The values in the table are not measured but calculated: work function, band gap and surface energy for 19 films with (100) faces that contain phosphorus, obtained with PBE in Quantum ESPRESSO 7.5.

```json
[
  {"crystal": "CoPtW2P2(100)", "crystal structure": "Pmn2_1", "film": "4.0 Å", "work function (eV)": 4.98, "band gap (eV)": 0.000, "surface energy (J/m²)": 1.8},
  {"crystal": "WP(100)", "crystal structure": "Pnma", "film": "8.6 Å", "work function (eV)": 4.94, "band gap (eV)": 0.000, "surface energy (J/m²)": 2.2},
  {"crystal": "MnP(100)", "crystal structure": "Pnma", "film": "7.8 Å", "work function (eV)": 4.86, "band gap (eV)": 0.000, "surface energy (J/m²)": 2.4},
  {"crystal": "GaBP2(100)", "crystal structure": "P-4m2", "film": "8.8 Å", "work function (eV)": 4.77, "band gap (eV)": 0.000, "surface energy (J/m²)": 0.9},
  {"crystal": "CrFeBP(100)", "crystal structure": "Pmn2_1", "film": "3.4 Å", "work function (eV)": 4.77, "band gap (eV)": 0.000, "surface energy (J/m²)": 1.5},
  {"crystal": "MoP2(100)", "crystal structure": "C2/m", "film": "11.2 Å", "work function (eV)": 4.64, "band gap (eV)": 0.000, "surface energy (J/m²)": 1.5},
  {"crystal": "NbP(100)", "crystal structure": "I4_1md", "film": "8.4 Å", "work function (eV)": 4.62, "band gap (eV)": 0.000, "surface energy (J/m²)": 2.7},
  {"crystal": "TaNbAsP(100)", "crystal structure": "Imm2", "film": "5.1 Å", "work function (eV)": 4.60, "band gap (eV)": 0.000, "surface energy (J/m²)": 2.4},
  {"crystal": "SnP(100)", "crystal structure": "I4mm", "film": "7.7 Å", "work function (eV)": 4.59, "band gap (eV)": 0.000, "surface energy (J/m²)": 0.6},
  {"crystal": "NbAsP(100)", "crystal structure": "C2/m", "film": "12.1 Å", "work function (eV)": 4.58, "band gap (eV)": 0.000, "surface energy (J/m²)": 1.5},
  {"crystal": "GaRu2P(100)", "crystal structure": "P2_1", "film": "9.5 Å", "work function (eV)": 4.53, "band gap (eV)": 0.000, "surface energy (J/m²)": 1.9},
  {"crystal": "ZrNiP2(100)", "crystal structure": "P4/nmm", "film": "3.6 Å", "work function (eV)": 4.50, "band gap (eV)": 0.000, "surface energy (J/m²)": 1.4},
  {"crystal": "AlGa4P5(100)", "crystal structure": "I-4", "film": "4.4 Å", "work function (eV)": 4.32, "band gap (eV)": 0.000, "surface energy (J/m²)": 1.2},
  {"crystal": "AlIn2SbP2(100)", "crystal structure": "I4mm", "film": "5.6 Å", "work function (eV)": 4.25, "band gap (eV)": 0.000, "surface energy (J/m²)": 0.4},
  {"crystal": "YCoCuP2(100)", "crystal structure": "I-4m2", "film": "7.7 Å", "work function (eV)": 3.83, "band gap (eV)": 0.000, "surface energy (J/m²)": 1.4},
  {"crystal": "LaY3P4(100)", "crystal structure": "I4/mmm", "film": "8.7 Å", "work function (eV)": 3.70, "band gap (eV)": 0.000, "surface energy (J/m²)": 0.7},
  {"crystal": "CaAg2P2(100)", "crystal structure": "I4/mmm", "film": "4.2 Å", "work function (eV)": 3.27, "band gap (eV)": 0.000, "surface energy (J/m²)": 0.7},
  {"crystal": "KMnP(100)", "crystal structure": "P4/nmm", "film": "5.7 Å", "work function (eV)": 2.85, "band gap (eV)": 0.000, "surface energy (J/m²)": 0.7},
  {"crystal": "Cs2ZrAsP(100)", "crystal structure": "Immm", "film": "5.2 Å", "work function (eV)": 2.80, "band gap (eV)": 0.000, "surface energy (J/m²)": 0.2}
]
```

Of the crystals in the table, NbP(100) has the highest surface energy, 2.7 J/m², and Cs2ZrAsP(100) the lowest, 0.2 J/m². On the whole, a higher surface energy goes with a larger work function in this table. Not every pair follows this. Although GaRu2P(100) has a higher surface energy than GaBP2(100) (1.9 J/m² against 0.9 J/m²), its work function is smaller (4.53 eV against 4.77 eV). Of the crystals in the table, 3 contain niobium. Their mean surface energy is 2.2 J/m², compared with 1.2 J/m² for all the others.